For 8 crystals of three elements, we worked out the band gap, effective electron mass and effective hole mass. The method was PBE, and the program was SIESTA 5.4.2. The table shows the values. The relaxation of the structures was done beforehand, with rev-vdW-DF2. The mean atomic mass is not a calculated result. It follows from the formula.

| crystal | mean atomic mass (u) | band gap (eV) | electron mass (mₑ) | hole mass (mₑ) |
|---|---|---|---|---|
| MgGeO2 (P4mm) | 32.23 | 1.5 | 0.73 | 1.6 |
| MgPbI4 (R-3m) | 123.18 | 1.5 | 0.72 | 0.9 |
| HgSnS2 (R3m) | 95.86 | 0.5 | 0.25 | 0.8 |
| ZrPtS4 (P2/m) | 69.09 | 0.6 | 0.43 | 0.6 |
| PtSnS4 (P2/m) | 73.67 | 0.8 | 0.58 | 0.5 |
| Ge2SeS (P2_1/m) | 64.07 | 0.9 | 0.25 | 0.5 |
| Sn4SeS3 (Pm) | 81.25 | 0.7 | 0.20 | 0.4 |
| Ge2IN (Pmn2_1) | 71.54 | 0.7 | 0.34 | 0.4 |

Crystals with a larger effective electron mass mostly have a larger effective hole mass as well. This is a trend, not a strict rule. An exception is PtSnS4. Its effective electron mass is larger than that of HgSnS2, at 0.58 mₑ against 0.25 mₑ. Its effective hole mass is smaller, though, at 0.5 mₑ against 0.8 mₑ. MgGeO2 and MgPbI4 have almost the same effective electron mass, 0.73 mₑ and 0.72 mₑ. But their effective hole mass is clearly different: 1.6 mₑ for MgGeO2 and 0.9 mₑ for MgPbI4. Of the crystals in the table, 5 contain sulfur. On average, their effective hole mass is 0.6 mₑ. For the remaining ones it is 1.0 mₑ. Measured band gaps are usually larger than those calculated with PBE.